# Density, minimum direct gap and mean nearest-neighbour distance of crystals that contain fluorine

The density, minimum direct gap and mean nearest-neighbour distance below are computed values. We got them with MS2 in VASP 6.6.1, for 8 crystals that contain fluorine.

| crystal | structure | density (g/cm³) | minimum direct gap (eV) | mean nearest-neighbour distance (Å) |
|---|---|---|---|---|
| CuBiF4 | R-3m | 6.9 | 0.855 | 2.30 |
| ZnF2 | rutile | 4.9 | 3.633 | 2.03 |
| CdF2 | fluorite | 6.3 | 3.785 | 2.34 |
| CsCdF3 | cubic perovskite | 5.5 | 4.844 | 2.43 |
| RbF | rock salt | 3.8 | 6.196 | 2.83 |
| KF | rock salt | 2.5 | 6.554 | 2.67 |
| SrF2 | fluorite | 4.3 | 7.359 | 2.51 |
| ScF3 | ReO3 type | 2.5 | 7.373 | 2.03 |

The density and the minimum direct gap mostly pull in opposite directions. The crystals with the higher density tend to have the smaller minimum direct gap. The trend isn't perfect. Compare CdF2 with ZnF2. Density: 6.3 g/cm³ and 4.9 g/cm³. Minimum direct gap: 3.785 eV and 3.633 eV. So CdF2 has the higher density, but its minimum direct gap is larger.